The table lists the Poisson's ratio and longitudinal speed of sound of 15 crystals that contain titanium, calculated with PET-OMat-S in UPET.

| crystal | structure | Poisson's ratio | longitudinal speed of sound (km/s) |
|---|---|---|---|
| TiReSnTe6 | Cm | 0.25 | 2.366 |
| TiNbCu | P4/nmm | 0.38 | 5.035 |
| TiTaNbMo3 | Cmm2 | 0.39 | 5.074 |
| Ti2PdIrSi4 | Pm | 0.38 | 5.278 |
| Ti3Pd3Si2Ge | P-62m | 0.33 | 5.755 |
| Ba2TiSnO6 | P4mm | 0.23 | 6.095 |
| Ti4Si3Ge | P2/m | 0.31 | 6.365 |
| TiCo6Si2Ge4 | P-6m2 | 0.25 | 6.510 |
| Ti4Al3Si4Ge | C2 | 0.27 | 6.988 |
| TiTaNb5N7 | I4mm | 0.33 | 7.154 |
| TiVSi4 | Amm2 | 0.25 | 7.717 |
| TiNbO4 | Pc | 0.31 | 8.018 |
| TiCrN2 | Fd-3m | 0.29 | 8.030 |
| Ca2TiCrO6 | P4/mmm | 0.32 | 8.118 |
| Ti5MoN6 | C2/m | 0.28 | 8.744 |

The Poisson's ratio ranges from 0.23 for Ba2TiSnO6 to 0.39 for TiTaNbMo3. In this table, longitudinal speed of sound and Poisson's ratio show no clear relation.